The table below lists the shear modulus, bulk modulus and volume per atom of 17 crystals that contain barium, all calculated with SevenNet-l3i5 in SevenNet.

```
crystal              shear modulus (GPa)  bulk modulus (GPa)  volume per atom (Å³)
Ba2CaTa3O9 (P-3m1)                    66               182.5                  13.8
Ba2TiWO6 (P4/mmm)                     71               155.6                  13.9
BaCa5 (C2/m)                           6                14.2                  45.3
Ba3TiSn2O9 (P-3m1)                    92               147.3                  14.1
BaCaHf2O6 (Pm)                        38               143.3                  14.5
Ba2TaRuO6 (Fm-3m)                     74               167.7                  13.8
Ba2HfCrO6 (P4/mmm)                    80               153.5                  13.9
Ba2YNbO6 (P4/mmm)                     72               128.4                  15.8
Ba2SrZr3O9 (Pmm2)                     79               143.2                  15.2
Ba5SrGaBiO2 (Pmm2)                    13                30.0                  33.3
BaZr2PbO6 (Pmm2)                      62               124.9                  15.4
BaMg2Bi2 (P-3m1)                      10                31.8                  35.2
Ba2ScHfO6 (Fm-3m)                     68               137.4                  14.9
BaSrCuO3 (Pmmn)                       45                87.0                  16.3
Ba4NbSbS8 (C2/m)                      18                41.2                  28.6
BaPt2Se3 (P4_12_12)                    6                45.9                  27.7
BaHgS2 (R-3m)                          3                24.1                  39.9
```

Of all the crystals here, BaHgS2 has the lowest shear modulus, 3 GPa, and Ba3TiSn2O9 the highest, 92 GPa. On the whole, bulk modulus goes up with shear modulus: where the shear modulus is higher, the bulk modulus tends to be higher too.

Ba2SrZr3O9 and Ba2CaTa3O9 go against this. Ba2SrZr3O9 has the higher shear modulus of the two (79 GPa against 66 GPa), yet its bulk modulus is lower: 143.2 GPa against 182.5 GPa. Mean shear modulus: 63 GPa for the 12 crystals that contain oxygen, 9 GPa for all others.